The lattice parameter a, effective electron mass, minimum direct gap and density given here for 18 crystals of space group P-4m2 that contain tellurium are computed values. They come from r2SCAN calculations carried out with VASP.

```
crystal      a (Å)  electron mass (mₑ)  minimum direct gap (eV)  density (g/cm³)
Mg4Te3Se      4.49                0.24                     2.78              3.7
Mg2TeS        4.30                0.29                     2.27              3.1
MgCdTe2       4.61                0.15                     2.00              4.7
MgZn2PbTe4    4.48                0.26                     1.75              5.3
MgZn2CdTe4    4.45                0.13                     1.71              5.1
Zn6Te5S       4.25                0.13                     1.65              5.5
ZnPbTe2       4.53                0.24                     1.62              5.9
Zn4Te3Se      4.25                0.12                     1.61              5.6
Cs2K3AgTeO2   5.76                0.57                     1.48              3.5
Zn2TeS        4.08                0.17                     1.42              5.1
Cs2K3CuTeO2   5.77                0.56                     1.13              3.4
Cd6Te5S       4.57                0.09                     1.07              5.6
Cd2TeS        4.42                0.11                     0.92              5.3
Cd2TeSe       4.50                0.09                     0.91              5.6
LiIn3Sb2Te2   4.59                0.07                     0.57              5.2
NaIn3Sb2Te2   4.61                0.07                     0.47              4.9
KIn3Sb2Te2    4.62                0.08                     0.44              4.6
In3AgP2Te2    4.32                0.05                     0.30              5.4
```

There is a tendency for effective electron mass and minimum direct gap to move in the same direction. Crystals with a larger effective electron mass mostly show a larger minimum direct gap. The trend does not hold for Cs2K3AgTeO2 and MgCdTe2. Cs2K3AgTeO2 has a larger effective electron mass than MgCdTe2 (0.57 mₑ and 0.15 mₑ). Its minimum direct gap of 1.48 eV is still smaller than the 2.00 eV of MgCdTe2. Another exception is found for Cs2K3CuTeO2 and MgZn2CdTe4. The effective electron mass of Cs2K3CuTeO2 is larger, at 0.56 mₑ compared with 0.13 mₑ for MgZn2CdTe4. Yet the minimum direct gap of Cs2K3CuTeO2 is smaller, at 1.13 eV compared with 1.71 eV. The minimum direct gap drops steadily along LiIn3Sb2Te2 0.57 eV, NaIn3Sb2Te2 0.47 eV, KIn3Sb2Te2 0.44 eV. Only one element changes, moving down a single group. Of all crystals listed, Mg4Te3Se has the largest minimum direct gap (2.78 eV). In3AgP2Te2 has the smallest minimum direct gap (0.30 eV). The mean minimum direct gap is 0.44 eV for the 4 crystals that contain indium. It is 1.59 eV for all other crystals listed.